On the band gap and transverse speed of sound of crystals of space group I-42d

Using the unnamed code with PBEsol, we computed band gap and transverse speed of sound for 14 crystals of space group I-42d. The values follow.

```
crystal,band gap (eV),transverse speed of sound (km/s)
Al2GeSe,1.135,2.921
InCuSe2,0.000,1.981
Ti2GaPt2Sb,0.737,2.410
Ga2AsP,1.097,3.172
LiGaSe2,2.121,2.008
AgPN2,1.960,3.614
CdGeAs2,0.000,2.271
TlCuTe2,0.000,1.550
TlAgSe2,0.000,1.368
LiAlS2,3.373,3.199
LiGaS2,2.995,2.699
MgHgTe2,0.780,1.460
CdPbP2,0.000,2.046
CO2,7.648,6.309
```

The transverse speed of sound spans from 1.368 km/s for TlAgSe2 to 6.309 km/s for CO2. Where the transverse speed of sound is higher, the band gap is usually larger too. Compared with MgHgTe2, CdGeAs2 has a higher transverse speed of sound (2.271 km/s, 1.460 km/s) and still a smaller band gap (0.000 eV, 0.780 eV).

As is usual for PBEsol, the band gaps here are likely smaller than measured values.